The mean nearest-neighbour distance, density and formation energy of crystals of space group Cm that contain phosphorus

In the following table I have gathered the mean nearest-neighbour distance, density and formation energy of 11 crystals of space group Cm that contain phosphorus, which were obtained from PET-OMat-S+D3(BJ) calculations carried out in UPET 0.3.1.

| crystal | mean nearest-neighbour distance (Å) | density (g/cm³) | formation energy (eV/atom) |
|---|---|---|---|
| Al4As3P | 2.4100 | 3.4 | -0.44 |
| In3AsP2 | 2.5662 | 5.0 | -0.17 |
| BiPN2Cl4 | 1.9823 | 3.4 | -0.34 |
| TaNb2P3 | 2.5147 | 8.2 | -1.04 |
| Al3In3SbP5 | 2.4233 | 4.0 | -0.30 |
| AlGaIn3AsP4 | 2.4267 | 4.5 | -0.28 |
| In3SbAsP | 2.6289 | 5.4 | -0.11 |
| AlGaInP3 | 2.3866 | 3.9 | -0.37 |
| Al2Ga5InP8 | 2.3663 | 3.8 | -0.40 |
| AlInSbP | 2.4864 | 4.5 | -0.18 |
| Al3In3Sb5P | 2.5857 | 4.9 | -0.07 |

The 7 crystals that contain aluminium have a mean density of 4.1 g/cm³, compared with 5.5 g/cm³ for the rest. Crystals with a larger mean nearest-neighbour distance tend to have a higher density as well, although this is a general tendency and not a strict rule. Al3In3Sb5P does not follow this trend, however: its mean nearest-neighbour distance is larger than that of TaNb2P3 (2.5857 Å against 2.5147 Å), yet its density, 4.9 g/cm³, is lower than the 8.2 g/cm³ of TaNb2P3.